The following data cover 6 films that contain titanium. Their ionisation energy, minimum direct gap and electron affinity were calculated with PBEsol, using GPAW with local orbitals. Before these calculations, the crystal structures were relaxed with PBE.

| crystal | crystal structure | film | ionisation energy (eV) | minimum direct gap (eV) | electron affinity (eV) |
|---|---|---|---|---|---|
| Zr3Ti3Se4O8(001) | – | 8 Å, Se at the surface | 6.177 | 0.9 | 5.274 |
| Zr3Ti3S4O8(001) | – | 8 Å, S at the surface | 6.841 | 1.3 | 5.508 |
| Rb2TiCl6(111) | Fm-3m | 11.8 Å | 6.603 | 2.2 | 4.427 |
| ZrTiO4(001) | – | 8 Å, O at the surface | 6.243 | 2.3 | 3.954 |
| TiO2(001) | C2/m | 12.7 Å | 7.000 | 2.7 | 4.646 |
| HfTiO4(010) | P2_1/m | 5.5 Å | 7.387 | 3.5 | 3.917 |

At 7.387 eV, the ionisation energy of HfTiO4(010) is the highest in the table. The ionisation energy of Zr3Ti3Se4O8(001), at 6.177 eV, is the lowest. The minimum direct gaps and ionisation energies broadly rise together: crystals with a larger minimum direct gap mostly show a higher ionisation energy. ZrTiO4(001) is an exception: its minimum direct gap is larger than that of Zr3Ti3S4O8(001) (2.3 eV against 1.3 eV), yet its ionisation energy is lower (6.243 eV against 6.841 eV).